### Lattice parameter c and mean nearest-neighbour distance for crystals of space group P-4m2 that contain nitrogen

The data cover 10 crystals of space group P-4m2 that contain nitrogen. Their lattice parameter c and mean nearest-neighbour distance were computed in SevenNet 0.13.0 at the SevenNet-0 level.

```
crystal,c (Å),mean nearest-neighbour distance (Å)
In2AsN,5.8166,2.3534
KNbCuN2,6.1934,2.2412
CsVCuN2,6.5493,2.1847
RbVCuN2,6.2859,2.1603
KVCuN2,6.0055,2.1354
ScInN2,4.9465,2.1319
YGaN2,4.8468,2.1010
TaInN2F2,5.3552,2.0785
ScGaN2,4.7010,2.0273
AlBN2,4.1451,1.7025
```

Among these crystals, the lattice parameter c is largest for CsVCuN2 (6.5493 Å). It is smallest for AlBN2 (4.1451 Å). Crystals with a larger lattice parameter c mostly have a larger mean nearest-neighbour distance as well. This is a tendency, and exceptions occur.

Against the trend, the mean nearest-neighbour distance of RbVCuN2 is smaller than that of In2AsN, at 2.1603 Å against 2.3534 Å. This holds although the lattice parameter c of RbVCuN2 is larger, at 6.2859 Å against 5.8166 Å. Consider the series KVCuN2 6.0055 Å, RbVCuN2 6.2859 Å, CsVCuN2 6.5493 Å. One element moves down its group, and the lattice parameter c rises at every step.